# Elastic constant C44, mean nearest-neighbour distance and elastic constant C11 in crystals that contain magnesium, calculated values

The elastic constant C44, mean nearest-neighbour distance and elastic constant C11 shown for these 8 crystals that contain magnesium come from PET-OMat-S+D3(BJ) calculations run in UPET.

| crystal | structure | C44 (GPa) | mean nearest-neighbour distance (Å) | C11 (GPa) |
|---|---|---|---|---|
| MgSn2I3Br3 | P-31m | 16.80 | 2.8614 | 41.48 |
| CaMg2Se3 | P-3m1 | 47.72 | 2.7571 | 114.81 |
| MgSe | rock salt | 43.20 | 2.7123 | 134.74 |
| Mg3Te2Se | P3m1 | 9.60 | 2.6673 | 60.23 |
| Mg4Te3Se | P-43m | 15.66 | 2.6613 | 49.01 |
| CaMg2S3 | P-3m1 | 55.41 | 2.6291 | 136.55 |
| Mg3P2 | P-3m1 | 37.51 | 2.5596 | 123.93 |
| MgO | wurtzite | 60.28 | 1.9755 | 190.08 |

Where the mean nearest-neighbour distance is larger, the elastic constant C11 is usually lower. One exception is CaMg2Se3. It has a larger mean nearest-neighbour distance than Mg4Te3Se, 2.7571 Å against 2.6613 Å, but a higher elastic constant C11, 114.81 GPa against 49.01 GPa. A near match in mean nearest-neighbour distance (2.6613 Å for Mg4Te3Se, 2.6291 Å for CaMg2S3) comes with a clear gap in elastic constant C11 (49.01 GPa against 136.55 GPa). The largest mean nearest-neighbour distance is found for MgSn2I3Br3 and the smallest for MgO, with 2.8614 Å and 1.9755 Å.